**Table of density, volume per atom and band gap for crystals that contain aluminium**

Listed below are 8 crystals that contain aluminium together with their density, volume per atom and band gap, as obtained from calculations with LDA in VASP. The results say nothing about whether every crystal listed can be produced. Some of them are known only from calculations.

```
crystal             density (g/cm³)  volume per atom (Å³)  band gap (eV)
Al2Au2PdSb (P-4m2)             9.62                 19.45           0.00
Al5In2 (C2/m)                  4.56                 18.95           0.00
MgAl2 (P-3m1)                  2.45                 17.70           0.00
MnAl4 (Im-3m)                  3.20                 16.91           0.00
Ti2TaAl10W3 (P4mm)             7.63                 14.94           0.00
Al2NiAg (Heusler)              6.84                 13.39           0.00
Al2In3BN6 (Cm)                 5.81                 11.74           1.04
Al2InN3 (P-3m1)                6.14                  9.50           1.95
```

The data suggest an inverse link between band gap and volume per atom, in the sense that a smaller volume per atom is mostly found together with a larger band gap. Of all crystals listed, Al2Au2PdSb shows the largest volume per atom (19.45 Å³). At the other end of the range stands Al2InN3, with 9.50 Å³.